Below are 10 crystals of space group Pm that contain germanium. Their density, mean nearest-neighbour distance and density of states near the Fermi level were calculated using optB88-vdW as implemented in SIESTA. The mean atomic mass column is derived from the formula and is not a result of the runs.

```
crystal     density (g/cm³)  mean atomic mass (u)  mean nearest-neighbour distance (Å)  DOS within 0.2 eV of the Fermi level (states/eV per atom)
Si4GeSnC2              3.98                    41                               2.0072                                                      0.169
Pd3IrSi3Ge             8.86                    84                               2.4536                                                      0.246
Pt4SiGe3              12.59                   128                               2.5117                                                      0.270
Pt3IrSi3Ge            12.24                   117                               2.4439                                                      0.273
Ni3IrSi3Ge             8.06                    66                               2.3516                                                      0.292
NiPd3Si3Ge             7.39                    67                               2.4314                                                      0.292
NiIr3Si3Ge            11.21                    99                               2.4266                                                      0.294
NiPt3Si3Ge            10.86                   100                               2.4368                                                      0.295
Co3NiSi3Ge             6.52                    49                               2.2985                                                      0.426
NiRu3Si3Ge             7.73                    65                               2.4212                                                      0.435
```

On the whole, the mean atomic mass is higher where the mean nearest-neighbour distance is larger. Not every pair fits. Pd3IrSi3Ge has a mean nearest-neighbour distance of 2.4536 Å and NiPt3Si3Ge one of 2.4368 Å, yet the mean atomic mass of Pd3IrSi3Ge (84 u) is lower than that of NiPt3Si3Ge (100 u). The largest mean nearest-neighbour distance belongs to Pt4SiGe3 (2.5117 Å), the smallest mean nearest-neighbour distance to Si4GeSnC2 (2.0072 Å).